## Calculated minimum optical phonon frequency, elastic constant C13 and elastic constant C11 for crystals of space group R3m that contain sulfur

Below, the minimum optical phonon frequency, elastic constant C13 and elastic constant C11 are listed for 7 crystals of space group R3m that contain sulfur. These values were obtained from calculations with rVV10 in the unnamed plane-wave code.

```
crystal     min. optical phonon at Γ (cm⁻¹)  C13 (GPa)  C11 (GPa)
In2SeS                                20.75         16       65.9
GeBi2Te2S2                            36.44         21       68.2
InBiS3                                42.53         22       78.0
GeSb2S4                               40.51         24       91.2
ReSeS                                155.92         35       96.3
ReTeS                                105.25         31      102.0
WS2                                  280.41         16      227.4
```

Of all crystals listed, WS2 has the highest minimum optical phonon frequency, at 280.41 cm⁻¹, and In2SeS the lowest, at 20.75 cm⁻¹. A tendency can be seen for the elastic constant C11 to be higher where the minimum optical phonon frequency is higher. An exception is seen with InBiS3 and GeSb2S4: InBiS3 has the higher minimum optical phonon frequency (42.53 cm⁻¹ against 40.51 cm⁻¹), yet its elastic constant C11 (78.0 GPa) is lower than that of GeSb2S4 (91.2 GPa).